Density and maximum atomic spin moment of crystals of space group Amm2

The density and maximum atomic spin moment in this table were calculated for 9 crystals of space group Amm2 with PBE. The calculations were run in VASP 6.6.1.

| crystal | density (g/cm³) | max. spin moment of an atom (μB) |
|---|---|---|
| HfTiFe2H2 | 9.1 | 0.3 |
| TaCr2CN2 | 9.8 | 0.4 |
| MnFe3Ni2B6 | 6.9 | 2.0 |
| Cr2PI | 5.5 | 3.1 |
| MnFeNi5Pt | 10.4 | 3.4 |
| La2TiFeO6 | 3.9 | 3.5 |
| Ba4Nb2AlFeO12 | 6.2 | 3.9 |
| MnCu2SnSe4 | 5.3 | 4.1 |
| Mn2SeSO8 | 3.7 | 4.5 |

The maximum atomic spin moment is largest for Mn2SeSO8 and smallest for HfTiFe2H2, with values of 4.5 μB and 0.3 μB. In general, the maximum atomic spin moment tends to be smaller where the density is higher, though not in every case.

Not every pair follows the pattern. For MnFeNi5Pt and HfTiFe2H2, the densities are 10.4 g/cm³ and 9.1 g/cm³, so MnFeNi5Pt has the higher density, yet the maximum atomic spin moments are 3.4 μB and 0.3 μB, and the maximum atomic spin moment of MnFeNi5Pt is the larger one. For the 3 crystals in the table that contain oxygen, the mean maximum atomic spin moment comes to 4.0 μB. The remaining crystals have a mean of 2.2 μB. With PBE, calculated volumes are usually slightly too large, and the densities correspondingly slightly too low.